Exercise: comparing bulk modulus and band gap across crystals that contain arsenic

In this exercise we look at 10 crystals that contain arsenic. For each one, the bulk modulus and band gap were calculated with PBEsol, using the unnamed plane-wave code. Whether every crystal here can actually be made is not something these calculations show. Some of them are known only on paper.

```
crystal             bulk modulus (GPa)  band gap (eV)
GaBAs2 (P3m1)                    91.64            0.0
Zn2SiGeAs4 (I-4)                 71.63            0.6
InAs (NiAs type)                 69.58            0.0
Sr2Au2AsP (P-6m2)                68.08            0.0
In5As4P (I-4)                    57.77            0.0
In3SbAsP (Imm2)                  53.61            0.0
AgSnAs (P4_2/mmc)                51.28            0.0
Cd2AsP3 (C2)                     51.01            0.6
AlGa2InBi2As2 (Pm)               50.59            0.0
In3Sb2As (P3m1)                  45.76            0.0
```

If we sort the crystals by band gap, the bulk modulus values come out in no recognisable order. If we sort by bulk modulus, GaBAs2 comes out on top with 91.64 GPa and In3Sb2As ends up last with 45.76 GPa.